### Table of ionisation energy and mean nearest-neighbour distance for films with (110) faces

I calculated the ionisation energy and mean nearest-neighbour distance of 10 films with (110) faces with PBEsol, using the unnamed plane-wave code, and the values are collected in the table below.

| crystal | crystal structure | film | ionisation energy (eV) | mean nearest-neighbour distance (Å) |
|---|---|---|---|---|
| Mg2Ge(110) | antifluorite | 9.0 Å | 3.84 | 2.72 |
| ScNiSb(110) | half-Heusler | 14.9 Å | 3.92 | 2.55 |
| Pb5Te4Se(110) | I4/mmm | 9.6 Å | 4.51 | 3.09 |
| In2GeTe(110) | I-42d | 6.8 Å | 4.65 | 2.70 |
| MgSe(110) | rock salt | 9.7 Å | 4.80 | 2.64 |
| PtSnTe4(110) | – | 11 Å, Pt at the surface | 4.84 | 2.69 |
| BeTe(110) | zinc blende | 5.9 Å | 5.44 | 2.38 |
| LiGe2N3(110) | Cmc2_1 | 4.8 Å | 5.45 | 1.82 |
| KF(110) | rock salt | 9.4 Å | 5.63 | 2.57 |
| HfO2(110) | P2_1/c | 7.2 Å | 6.07 | 2.01 |

As far as I can see, mean nearest-neighbour distance tends to drop as ionisation energy rises in this set. One case that goes against this is PtSnTe4(110) and ScNiSb(110): PtSnTe4(110) has the higher ionisation energy of the two (4.84 eV against 3.92 eV), yet its mean nearest-neighbour distance of 2.69 Å is larger than the 2.55 Å of ScNiSb(110). With an ionisation energy of 5.44 eV, BeTe(110) is close to LiGe2N3(110) at 5.45 eV. Their mean nearest-neighbour distances, though, are 2.38 Å and 1.82 Å. The spread in ionisation energy is set by HfO2(110), at 6.07 eV, and Mg2Ge(110), at 3.84 eV.